The values below are calculated with PBEsol in SIESTA and cover the Fermi velocity and formation energy of 16 crystals of two elements.

```
crystal,mean Fermi velocity (×10⁵ m/s),formation energy (eV/atom)
AsTe (rock salt),15.1,0.0705
In2Ag (antifluorite),12.7,0.0060
AsS (rock salt),12.4,-0.0101
MgAl (R-3m),12.2,0.0265
AlP (rock salt),6.7,-0.3723
InS (NiAs type),6.6,-0.4640
PtW (R-3m),6.1,-0.0644
NbC (NiAs type),5.1,-0.5722
Hf2Pd (I4/mmm),4.8,-0.5332
PtW (Pmma),4.0,-0.2684
MnCo (P4/mmm),3.5,-0.0102
ZrNb2 (I4/mmm),3.3,0.0383
Co3Pd (Imm2),3.3,0.0856
TiAl (WC type),3.0,-0.2553
NbAl3 (I4/mmm),2.9,-0.4248
CuRh3 (Pmmm),2.8,0.0624
```

The formation energy and the Fermi velocity show no clear relation in this table. With 0.0856 eV/atom, Co3Pd tops the table in formation energy, and NbC comes last with −0.5722 eV/atom.